Calculated values of volume per atom and density are given for 16 crystals that contain hafnium. The calculations used PBE in VASP. The mean atomic mass is not a calculated result but follows from the formula.

| crystal | mean atomic mass (u) | volume per atom (Å³) | density (g/cm³) |
|---|---|---|---|
| Y4Zr3HfO14 (R-3m) | 47 | 13.30 | 5.9 |
| HfCo2WSi2 (Pmc2_1) | 89 | 13.44 | 11.0 |
| ZrHfW2S8 (C2/m) | 74 | 20.47 | 6.0 |
| HfMo5CN5 (P3m1) | 62 | 10.45 | 9.8 |
| Hf2V2WMo (C2/m) | 123 | 17.23 | 11.9 |
| LiHf2AlO6 (P4/mmm) | 49 | 13.15 | 6.1 |
| BaSc2HfO6 (R32) | 50 | 13.57 | 6.1 |
| BaHfAu8Sb4 (C2/m) | 170 | 23.11 | 12.2 |
| HfTi3VN5 (Cm) | 44 | 9.93 | 7.4 |
| HfN (WC type) | 96 | 12.02 | 13.3 |
| HfPdSi (Pnma) | 104 | 16.26 | 10.7 |
| HfTiO4 (Pmmn) | 48 | 10.71 | 7.5 |
| Hf5TaN6 (Amm2) | 96 | 11.50 | 13.9 |
| Hf3TiC4 (Cmmm) | 79 | 12.00 | 10.9 |
| Hf3Nb5C7N (Amm2) | 69 | 11.63 | 9.8 |
| CaMgHf2P4 (P4/mmm) | 68 | 19.35 | 5.8 |

Where the mean atomic mass is higher, the density is mostly higher too. Compare CaMgHf2P4 with HfTi3VN5: the mean atomic mass is 68 u against 44 u, so higher for CaMgHf2P4, while the density of CaMgHf2P4 is lower, 5.8 g/cm³ against 7.4 g/cm³. CaMgHf2P4 ends up less dense than HfTi3VN5 even with its heavier atoms. The reason is the room they take up, 19.35 Å³ per atom against 9.93 Å³, since density is mean atomic mass over volume per atom. Values of density range from 5.8 g/cm³ for CaMgHf2P4 to 13.9 g/cm³ for Hf5TaN6.